Films with (11-20) faces: computed work function and net spin moment per atom

Below are 12 films with (11-20) faces with their work function and net spin moment per atom. The values were calculated with PBE, using SIESTA. Structure relaxation was done earlier, with PBEsol.

```
crystal	crystal structure	film	work function (eV)	net moment per atom (μB)
MgNiO2(11-20)	R-3m	7.4 Å	3.6	0.40
Sc2V(11-20)	P-6m2	11.7 Å	3.0	0.52
NiPd(11-20)	R-3m	5.3 Å	4.4	0.57
Co3Ge2(11-20)	P-6m2	5.8 Å	4.6	0.57
CrAgS2(11-20)	R3m	5.2 Å	5.0	0.75
CoCu(11-20)	WC type	4.9 Å	4.1	0.87
TiMnSb2(11-20)	–	8 Å, Ti at the surface	3.8	0.97
TiCrSe2(11-20)	P-3m1	5.4 Å	4.1	1.06
CoPd(11-20)	WC type	6.6 Å	4.3	1.11
CoPt(11-20)	WC type	9.4 Å	4.5	1.14
CoRh(11-20)	WC type	5.2 Å	4.2	1.47
FePd(11-20)	R-3m	6.7 Å	4.1	1.66
```

Of the crystals in the table, FePd(11-20) has the largest net spin moment per atom, 1.66 μB, and MgNiO2(11-20) the smallest net spin moment per atom, 0.40 μB. I see no clear link between the work function and the net spin moment per atom here.